## Elastic constant C44 and effective electron mass of crystals of space group R-3m

The values below are calculated with r2SCAN in the unnamed plane-wave code and cover the elastic constant C44 and effective electron mass of 13 crystals of space group R-3m.

\begin{tabular}{lrr}
\hline
crystal & C44 (GPa) & electron mass (mₑ) \\
\hline
BaHgSe2 & 0 & 0.358 \\
LiInAg6O4 & 4 & 0.321 \\
CuBiO2 & 9 & 0.410 \\
MgZn3C4N8 & 9 & 0.627 \\
K4BrCl3 & 15 & 0.432 \\
ScAuO2 & 18 & 0.633 \\
MgSn3C4N8 & 19 & 0.556 \\
CuScO2 & 21 & 0.690 \\
Y2ScGaN4 & 87 & 0.345 \\
LaY4N5 & 111 & 0.214 \\
Sc3GaN4 & 112 & 0.371 \\
Sc3InN4 & 118 & 0.460 \\
Sc3AlN4 & 150 & 0.310 \\
\hline
\end{tabular}

The highest elastic constant C44 belongs to Sc3AlN4, with 150 GPa. At the other end, the elastic constant C44 of BaHgSe2 is lowest, with 0 GPa. We find no clear connection between the effective electron mass and the elastic constant C44 of these crystals. Crystals that contain nitrogen, 7 in number, reach a mean elastic constant C44 of 87 GPa, while the others reach 11 GPa.